Calculated substitution energy and gap between filled and empty levels of point defects in crystals that contain titanium

The following table gathers 15 point defects in crystals that contain titanium, together with their substitution energy and gap between filled and empty levels as calculated at the PBEsol level in GPAW 26.7.0.

```
crystal      crystal structure                             defect  substitution energy (eV)  gap between filled and empty levels (eV)
Ba2HfTiO6                Fm-3m         Rb-doped, cell of 40 atoms                     4.505                                       0.0
TiTeS                        –   P-doped, sheet, cell of 36 atoms                     1.588                                       0.0
TiSeS                        –  Te-doped, sheet, cell of 36 atoms                     1.122                                       0.0
Ti2Si3C5                    Cm          N-doped, cell of 30 atoms                    −1.992                                       0.0
Ti4TeSe3S4                   –  Cl-doped, sheet, cell of 36 atoms                    −0.882                                       0.0
MgTiB2O6                   R-3         Bi-doped, cell of 40 atoms                     6.801                                       0.1
MgTiAu2Ge2                 R3m         Si-doped, cell of 24 atoms                     0.043                                       0.2
ZrTi3O8                     Cm          N-doped, cell of 36 atoms                     4.978                                       0.8
Ti4Pt4SiGe3               Amm2         Hf-doped, cell of 24 atoms                    −0.120                                       0.9
TiSiC2                  P6_3mc         Zr-doped, cell of 32 atoms                     0.430                                       1.0
HfTiO4                   I-4m2         Pd-doped, cell of 30 atoms                     9.033                                       1.4
LaTiNO2             I2_12_12_1          Y-doped, cell of 30 atoms                     0.160                                       1.5
TiO2                  P4_2/mnm         Si-doped, cell of 24 atoms                     1.627                                       1.8
ZrTi2Pb3O9                  Pm         Ba-doped, cell of 30 atoms                    −4.048                                       2.1
TiZnO3                    C2/m         Mg-doped, cell of 30 atoms                    −2.961                                       3.2
```

The substitution energy is highest for Pd-doped HfTiO4, at 9.033 eV, and lowest for Ba-doped ZrTi2Pb3O9, at −4.048 eV. The substitution energy and the gap between filled and empty levels do not appear to be related in any clear way for these crystals.

In what follows the defects are neutral, and the energies assume that atoms are exchanged with the pure elements.